## Lattice parameter a and band gap in crystals with the cubic perovskite structure from calculations

Here, 6 crystals with the cubic perovskite structure are listed with their lattice parameter a and band gap. Each value was computed with optB86b-vdW in VASP.

```
crystal	a (Å)	band gap (eV)
YAlO3	3.6915	2.883
CsGaCl3	5.1335	0.000
LiWO3	3.8843	0.000
NaWO3	3.9000	0.000
KWO3	3.9431	0.000
RbWO3	3.9841	0.000
```

Of all crystals in the table, CsGaCl3 has the largest lattice parameter a, at 5.1335 Å. YAlO3 has the smallest lattice parameter a, at 3.6915 Å. Crystals with a larger band gap tend to have a smaller lattice parameter a. This is a general trend and not a strict rule. In the series LiWO3 3.8843 Å, NaWO3 3.9000 Å, KWO3 3.9431 Å, RbWO3 3.9841 Å, one element is replaced by the next one down its group. Each step increases the lattice parameter a.